For 11 crystals of four elements, the table gives density of states near the Fermi level, mean nearest-neighbour distance and density. The values come from r2SCAN calculations that I run in VASP. No calculation goes into the mean atomic mass. The formula fixes it.

```
crystal             mean atomic mass (u)  DOS within 0.2 eV of the Fermi level (states/eV per atom)  mean nearest-neighbour distance (Å)  density (g/cm³)
HfTiW2Mo2 (Imm2)                  130.99                                                      0.450                                 2.79            12.39
TaAlAgRu (F-43m)                  104.22                                                      0.894                                 2.73            11.01
BaZnGeSb2 (P-6m2)                 103.77                                                      0.145                                 2.88             5.06
HfPdTe2S2 (P2/m)                  100.70                                                      0.228                                 2.59             6.92
Fe2CoNi3Pt2 (Pmmm)                 92.11                                                      0.413                                 2.58            12.45
ZrHf2WC4 (C2/m)                    85.01                                                      0.282                                 2.25            11.84
TiWSiC (R3m)                       67.95                                                      0.686                                 2.24             8.64
Ba2ZnOsO6 (Fm-3m)                  62.63                                                      0.460                                 2.14             7.81
Sr2NbPbO6 (Fm-3m)                  57.13                                                      0.179                                 2.20             6.30
CoNi2PdSi4 (Pm)                    49.38                                                      0.246                                 2.29             6.55
RbV2SbO6 (I-42m)                   40.51                                                      0.354                                 2.06             5.90
```

I see a tendency for the mean atomic mass to be higher in crystals whose mean nearest-neighbour distance is larger. Compare CoNi2PdSi4 with TiWSiC. The mean nearest-neighbour distance is 2.29 Å for CoNi2PdSi4 and 2.24 Å for TiWSiC. The mean atomic mass is 49.38 u and 67.95 u. So CoNi2PdSi4 has the larger mean nearest-neighbour distance and yet the lower mean atomic mass. Of all the crystals here, BaZnGeSb2 comes out with the largest mean nearest-neighbour distance (2.88 Å), while RbV2SbO6 has the smallest (2.06 Å).